Computed band gaps of crystals that contain chlorine

We calculated the band gaps of 13 crystals that contain chlorine with PBEsol, using Elk, and collected the results in the table below. All calculations used structures previously relaxed with PBE. Unlike the other columns, the mean atomic mass was derived from the formula rather than calculated.

| crystal | structure | mean atomic mass (u) | band gap (eV) |
|---|---|---|---|
| CsTlBrCl | P4mm | 113 | 2.894 |
| Pb2BrClF2 | P4mm | 95 | 2.885 |
| Ag4Br3Cl | Pm-3m | 88 | 0.455 |
| CsAgCl2 | Cmcm | 78 | 2.200 |
| AgCl | rock salt | 72 | 0.737 |
| Cs2AgAsCl6 | Fm-3m | 66 | 1.192 |
| Cs2LiLaCl6 | Fm-3m | 62 | 4.497 |
| CuCl | wurtzite | 49 | 0.430 |
| LiCuCl2 | P3m1 | 35 | 1.328 |
| Li2BrCl | R-3m | 32 | 4.835 |
| Li3BrCl2 | P-6m2 | 29 | 4.464 |
| NaLiCl2 | P4/mmm | 25 | 5.243 |
| ScBe2N2Cl | P-6m2 | 21 | 0.150 |

The values gave no indication of a clear link between the mean atomic mass and the band gap. Among these crystals, the band gap was largest for NaLiCl2, with 5.243 eV, and smallest for ScBe2N2Cl, with 0.150 eV. PBEsol typically underestimates band gaps relative to measurement.